### Minimum direct gaps for crystals that contain nitrogen

The minimum direct gaps below were calculated for 10 crystals that contain nitrogen with HSEsol, using VASP 6.6.1. Before these calculations, each structure was relaxed with PBEsol. The mean atomic mass is not a calculated result. It follows from the formula.

| crystal | mean atomic mass (u) | minimum direct gap (eV) |
|---|---|---|
| Cu4BN2Cl (P4/mmm) | 41.06 | 0.402 |
| GaInN2 (P-4m2) | 53.14 | 1.369 |
| Si3N4 (P6_3/m) | 20.04 | 5.908 |
| Y2ScAlN4 (C2/m) | 38.22 | 2.265 |
| Sc2GaN3 (Immm) | 33.61 | 2.808 |
| Ga3AlN4 (Cm) | 36.52 | 3.727 |
| MgSiN2 (R3m) | 20.10 | 2.811 |
| Y3Sc2InN6 (P2/m) | 46.29 | 1.495 |
| YAlN2 (P3m1) | 35.98 | 3.581 |
| ScAl3Ga2N6 (P3m1) | 29.12 | 3.824 |

The minimum direct gap is largest for Si3N4, at 5.908 eV, and smallest for Cu4BN2Cl, at 0.402 eV. The minimum direct gap is mostly smaller where the mean atomic mass is higher. Against this tendency, the mean atomic mass of Ga3AlN4 exceeds that of Sc2GaN3 (36.52 u against 33.61 u), while its minimum direct gap is larger: 3.727 eV against 2.808 eV. Some of these crystals exist only on paper, and calculations like these do not show which can be made.